The formation energy, mean nearest-neighbour distance and minimum direct gap given here for 10 crystals of space group P-3m1 are results of r2SCAN calculations carried out with GPAW 26.7.0. Unlike the other values, the mean atomic mass is obtained from the formula alone.

```
crystal     formation energy (eV/atom)  mean nearest-neighbour distance (Å)  mean atomic mass (u)  minimum direct gap (eV)
Hf2TiO6                        −3.4747                                 2.12                  55.6                     2.37
Sr3SeO2                        −2.6136                                 2.72                  62.3                     2.44
Ca3P2                          −1.3129                                 2.88                  36.4                     2.52
CaBe2P2                        −0.8604                                 2.36                  24.0                     1.76
SrMg2N2                        −0.8603                                 2.28                  32.8                     2.42
BaCd2As2                       −0.7938                                 2.87                 102.4                     0.65
BaSrCd4As4                     −0.7876                                 2.84                  97.4                     0.62
Pb3Se2S                        −0.6748                                 3.04                 135.3                     0.61
CdPb2Te3                       −0.4591                                 3.15                 151.6                     1.12
Rb2PtSi2                       −0.0915                                 2.71                  84.4                     0.27
```

The mean nearest-neighbour distance ranges from 2.12 Å for Hf2TiO6 to 3.15 Å for CdPb2Te3. Crystals with a higher mean atomic mass tend to have a larger mean nearest-neighbour distance as well. An exception is Rb2PtSi2: its mean atomic mass is higher than that of Ca3P2 (84.4 u against 36.4 u), yet its mean nearest-neighbour distance is smaller (2.71 Å against 2.88 Å). The tendency is likewise not followed by Hf2TiO6 when compared with CaBe2P2. With 55.6 u against 24.0 u, the mean atomic mass of Hf2TiO6 is higher, while its mean nearest-neighbour distance of 2.12 Å is smaller than the mean nearest-neighbour distance of 2.36 Å found for CaBe2P2.